Given below are net spin moments per atom of 12 crystals that contain chromium, as calculated with HSE06 using VASP 6.6.1. A separate PBEsol relaxation preceded these calculations. The mean atomic mass is given by the chemical formula alone and was not calculated.

<table>
<tr><th>crystal</th><th>structure</th><th>mean atomic mass (u)</th><th>net moment per atom (μB)</th></tr>
<tr><td>Cr2Te3</td><td>R-3</td><td>97</td><td>0.02</td></tr>
<tr><td>Cr2AlCuTe6</td><td>R3</td><td>96</td><td>0.52</td></tr>
<tr><td>Cr3Se4</td><td>P-1</td><td>67</td><td>0.00</td></tr>
<tr><td>CrSe</td><td>NiAs type</td><td>65</td><td>1.99</td></tr>
<tr><td>Cr3Ag2TeS6</td><td>P-62m</td><td>58</td><td>0.33</td></tr>
<tr><td>Cr3GaP</td><td>Pm-3m</td><td>51</td><td>1.85</td></tr>
<tr><td>TaCrO4</td><td>I4_1md</td><td>49</td><td>0.50</td></tr>
<tr><td>YCrO3</td><td>Pnma</td><td>38</td><td>0.60</td></tr>
<tr><td>CuCrO2</td><td>C2/m</td><td>37</td><td>0.00</td></tr>
<tr><td>ZnCr2O4</td><td>I4_1/amd</td><td>33</td><td>0.00</td></tr>
<tr><td>CrN</td><td>rock salt</td><td>33</td><td>1.48</td></tr>
<tr><td>CrO2</td><td>P4_2/mnm</td><td>28</td><td>0.00</td></tr>
</table>

No consistent trend links the net spin moment per atom to the mean atomic mass across these crystals. The mean net spin moment per atom is 0.22 μB for the 5 crystals that contain oxygen and 0.88 μB for all others.